Calculated maximum gap near the Fermi level and maximum atomic spin moment of 7 point defects in crystals that contain oxygen are collected in the table. All values were obtained with B3LYP in the unnamed plane-wave code. The geometries entering these calculations had been relaxed with r2SCAN.

```
crystal,crystal structure,defect,max. gap near the Fermi level (eV),max. spin moment of an atom (μB)
La2Ti2O7,Fd-3m,"Li interstitial, cell of 45 atoms",3.65,0.59
Sc2AlGaO6,Cm,25% Mg,3.06,0.67
KNaLi6Pb2O8,P1,"Pb vacancy (site 1 of 2), cell of 35 atoms",2.10,0.77
TiO2,Pbcn,"N-doped, cell of 24 atoms",2.79,0.63
Ca2Nb2O7,Fd-3m,"Sn-doped, cell of 44 atoms",3.05,0.24
Sr2FeO3,Immm,"Fe vacancy, cell of 29 atoms",2.27,3.42
CaCdSi2O6,C2/c,"Cd vacancy, cell of 39 atoms",4.76,0.32
```

A larger maximum gap near the Fermi level is, in most cases, accompanied by a smaller maximum atomic spin moment. The Li interstitial in La2Ti2O7 departs from this trend. Its maximum gap near the Fermi level is larger than that of Sn-doped Ca2Nb2O7 (3.65 eV against 3.05 eV), yet its maximum atomic spin moment is larger (0.59 μB against 0.24 μB). Of the crystals in the table, the Cd vacancy in CaCdSi2O6 has the largest maximum gap near the Fermi level (4.76 eV) and the Pb vacancy in KNaLi6Pb2O8 the smallest maximum gap near the Fermi level (2.10 eV).